# Table of maximum shift of a host atom and maximum gap near the Fermi level for point defects in crystals that contain sulfur

The table lists the maximum shift of a host atom and maximum gap near the Fermi level of 14 point defects in crystals that contain sulfur, calculated with r2SCAN in VASP.

| crystal | crystal structure | defect | max. shift of a host atom (Å) | max. gap near the Fermi level (eV) |
|---|---|---|---|---|
| Zn2Cd2SeS3 | P3m1 | Xe interstitial, cell of 33 atoms | 1.601 | 0.5 |
| Zn3SeS2 | P3m1 | Se interstitial, cell of 25 atoms | 1.476 | 1.6 |
| Rb2Li2SeS | P2_1/m | Se interstitial, cell of 25 atoms | 1.237 | 3.0 |
| Hf2SnS6 | – | Sn-on-S antisite (next to 2 Hf and 1 Sn), sheet, cell of 27 atoms | 0.517 | 0.5 |
| ZrSO | P4/nmm | O interstitial, cell of 25 atoms | 0.493 | 1.5 |
| MgCdS2 | I-42d | H interstitial, cell of 33 atoms | 0.381 | 2.4 |
| ZrSnSe2S2 | Cm | S-on-Sn antisite, cell of 24 atoms | 0.251 | 0.2 |
| Zn2TeS | R3m | S-on-Te antisite, cell of 28 atoms | 0.226 | 1.0 |
| Zn2CdS3 | P3m1 | Zn vacancy (site 1 of 2), cell of 23 atoms | 0.200 | 2.1 |
| Zn3BeS4 | R3m | Zn-on-Be antisite, cell of 32 atoms | 0.161 | 3.1 |
| ZnCd3SeS3 | R3m | Cu interstitial, cell of 33 atoms | 0.127 | 1.2 |
| ZnCd5Se4S2 | P3m1 | Se-on-S antisite (site 1 of 2), cell of 36 atoms | 0.104 | 1.2 |
| WTeS | – | S vacancy, sheet, cell of 35 atoms | 0.092 | 0.9 |
| PtSnSeS3 | Ima2 | Se-on-S antisite (next to 2 Pt and 1 Sn), cell of 24 atoms | 0.044 | 0.6 |

Of all entries, the Xe interstitial in Zn2Cd2SeS3 has the largest maximum shift of a host atom (1.601 Å) and the Se-on-S antisite in PtSnSeS3 the smallest maximum shift of a host atom (0.044 Å). No clear trend connects maximum shift of a host atom with maximum gap near the Fermi level in this table.